# Overview of Fermi velocity, degree of spin polarisation near the Fermi level and maximum atomic spin moment in crystals that contain iron

We ran PBEsol calculations in GPAW for 8 crystals that contain iron, and the table shows the resulting Fermi velocity, degree of spin polarisation near the Fermi level and maximum atomic spin moment. Structure relaxation was done in an earlier step, using PBE.

| crystal | structure | mean Fermi velocity (×10⁵ m/s) | degree of spin polarisation (%) | max. spin moment of an atom (μB) |
|---|---|---|---|---|
| FeO | P4_2/mmc | 1.682 | 65 | 2.1 |
| FeCo | WC type | 2.236 | 58 | 2.4 |
| FeCo3 | P4/mmm | 3.072 | 65 | 2.5 |
| FeCoNi2 | I-4m2 | 2.499 | 68 | 2.7 |
| FePd | R-3m | 3.686 | 68 | 2.9 |
| GaFeNiPt | F-43m | 2.869 | 54 | 2.9 |
| FePd3 | I4/mmm | 2.981 | 43 | 3.2 |
| FeO | rock salt | 3.087 | 99 | 3.5 |

At the upper end of the Fermi velocity range is FePd, with 3.686 ×10⁵ m/s. At the lower end is FeO (P4_2/mmc), with 1.682 ×10⁵ m/s. On the whole, maximum atomic spin moment and Fermi velocity rise together here: a larger maximum atomic spin moment usually comes with a higher Fermi velocity. An example that goes the other way: the maximum atomic spin moment of GaFeNiPt (2.9 μB) is larger than that of FeCo3 (2.5 μB), and still GaFeNiPt has a lower Fermi velocity, 2.869 ×10⁵ m/s compared with 3.072 ×10⁵ m/s.